### Computed band gaps for crystals of three elements

The following 6 crystals of three elements are shown with band gaps. The calculations used r2SCAN and were run in VASP 6.6.1. The structures were relaxed with rev-vdW-DF2 before these calculations. The mean atomic mass was not calculated with the other values. It is taken from the formula.

```
crystal	structure	band gap (eV)	mean atomic mass (u)
Zr2SeS3	P3m1	0.8	59.60
WMo3Se8	Pmm2	1.0	91.95
WMo3Te8	P-6m2	0.8	124.37
WMoTe4	Pmma	0.9	131.70
Tl2ICl	Amm2	1.9	142.78
Re4Te7Se	P3m1	0.0	143.08
```

The band gap is largest for Tl2ICl (1.9 eV) and smallest for Re4Te7Se (0.0 eV). Knowing the mean atomic mass of a crystal here says little about its band gap.